For 11 crystals of four elements, we calculated the mean nearest-neighbour distance, formation energy and density with r2SCAN, using the unnamed code, and gathered the results in the table. One property here is not a result of the calculations at all: the mean atomic mass follows from the formula alone.

| crystal | structure | mean nearest-neighbour distance (Å) | formation energy (eV/atom) | density (g/cm³) | mean atomic mass (u) |
|---|---|---|---|---|---|
| Sr3Ca3Nb2O8 | Fmmm | 2.38 | -2.48 | 5.2 | 44 |
| Cs2AuBiI6 | P4/mmm | 3.22 | -1.02 | 5.3 | 143 |
| Sr2ZrSnO6 | P4/mmm | 2.21 | -3.01 | 5.8 | 48 |
| La2TiInO6 | R-3 | 2.12 | -3.12 | 6.7 | 54 |
| Hg2Pb2TeSe3 | Fmm2 | 2.78 | -0.28 | 6.8 | 148 |
| Ba2NaOsO6 | Fm-3m | 2.13 | -2.21 | 6.8 | 58 |
| HfTiCN | P4mm | 2.19 | -1.50 | 9.5 | 63 |
| ZnAlCu12Bi2 | P-6m2 | 2.56 | 0.12 | 9.5 | 80 |
| CuAgPdSn | Pmmm | 2.77 | -0.12 | 10.1 | 99 |
| PdPt3Si2Ge2 | Pm | 2.45 | -0.55 | 11.8 | 112 |
| Hf3TaSiGe | Aem2 | 2.70 | -0.69 | 12.5 | 136 |

Here formation energy and mean nearest-neighbour distance go hand in hand. Where the formation energy is higher, the mean nearest-neighbour distance is usually larger too. The trend does not hold for ZnAlCu12Bi2 and Cs2AuBiI6. With 0.12 eV/atom against -1.02 eV/atom, ZnAlCu12Bi2 is the one whose formation energy is higher, but its mean nearest-neighbour distance is smaller (2.56 Å against 3.22 Å). ZnAlCu12Bi2 has the highest formation energy in the table, at 0.12 eV/atom, and La2TiInO6 the lowest, at -3.12 eV/atom.

Whether all of these crystals can be made remains an open question that calculations of this kind do not answer, and some exist only on paper.